## Crystals of four elements and their band gap, effective hole mass, electronic permittivity and minimum optical phonon frequency

We worked through 11 crystals of four elements in the unnamed plane-wave code, computing the band gap, effective hole mass, electronic permittivity and minimum optical phonon frequency of each with r2SCAN, and the results went into the table below.

| crystal | band gap (eV) | hole mass (mₑ) | electronic relative permittivity | min. optical phonon at Γ (cm⁻¹) |
|---|---|---|---|---|
| Al5GaAs3P3 (P3m1) | 1.687 | 0.324 | 8.14 | 52 |
| YAlBN3 (P3m1) | 1.935 | 0.936 | 6.27 | -241 |
| TaNbAg2O6 (R-3) | 1.890 | 1.773 | 6.49 | -128 |
| Ba2CdSe2F2 (P-4m2) | 2.390 | 0.920 | 4.49 | 61 |
| LiGaSnS4 (I-4) | 2.750 | 0.763 | 4.92 | 102 |
| ScAl3Ga2N6 (P3m1) | 3.172 | 0.748 | 5.02 | 75 |
| CaTi2PbO6 (P4mm) | 2.361 | 0.779 | 5.57 | 57 |
| YV2GaO8 (I-4) | 2.263 | 1.828 | 5.36 | -84 |
| MgCd2Se2S (I-4m2) | 1.849 | 0.393 | 5.28 | 50 |
| AlGa3In2N6 (P31m) | 1.658 | 0.434 | 5.82 | 122 |
| Cs2YAgF6 (Fm-3m) | 3.892 | 2.650 | 2.39 | 41 |

Looking down the electronic permittivity column, Al5GaAs3P3 came out on top with 8.14, while Cs2YAgF6 was at the other end with 2.39. As a tendency rather than a strict rule, the crystals with the larger band gaps had the lower electronic permittivities. One exception was YAlBN3 against MgCd2Se2S. YAlBN3 had the larger band gap (1.935 eV against 1.849 eV), yet its electronic permittivity was higher, 6.27 against 5.28. TaNbAg2O6 and AlGa3In2N6 broke the pattern too: TaNbAg2O6 had the larger band gap, 1.890 eV against 1.658 eV, yet its electronic permittivity was higher, 6.49 against 5.82. Averaged over the 4 crystals that contain aluminium, the electronic permittivity came to 6.31, and over the rest to 4.93. A negative entry in the phonon table was our way of marking an imaginary frequency. We took any such entry to mean the structure was not stable in this form.